Iodine-doped crystals that contain sulfur, calculated substitution energy, distance to the site's neighbours and change in volume per atom

For 6 iodine-doped crystals that contain sulfur, substitution energy, distance to the site's neighbours and change in volume per atom were calculated with SevenNet-0+D3(BJ), using SevenNet.

| crystal | crystal structure | defect | substitution energy (eV) | mean distance to neighbours (Å) | change in volume (%) |
|---|---|---|---|---|---|
| W2Se3S | P-6m2 | I-doped, cell of 36 atoms | 0.751 | 2.757 | 1.4 |
| Cd8Se3S5 | P3m1 | I-doped, cell of 48 atoms | 0.038 | 2.965 | 1.5 |
| Zn2SeS | P3m1 | I-doped, cell of 32 atoms | 0.369 | 2.671 | 1.7 |
| WMoSeS3 | P3m1 | I-doped, cell of 24 atoms | 0.811 | 2.756 | 2.0 |
| ZrHf3Se5S3 | Cm | I-doped, cell of 24 atoms | -0.018 | 2.903 | 2.4 |
| Sn2SeS3 | Pmc2_1 | I-doped, cell of 24 atoms | -0.397 | 2.999 | 3.9 |

The distance to the site's neighbours and the substitution energy tend to move in opposite directions: a larger distance to the site's neighbours mostly comes with a lower substitution energy. I-doped W2Se3S does not fit this trend. Its distance to the site's neighbours is larger than that of I-doped Zn2SeS (2.757 Å against 2.671 Å), yet its substitution energy is higher (0.751 eV against 0.369 eV). The highest substitution energy belongs to I-doped WMoSeS3 (0.811 eV), the lowest to I-doped Sn2SeS3 (-0.397 eV). The defects are neutral. Their energies refer to atoms exchanged with the pure elements.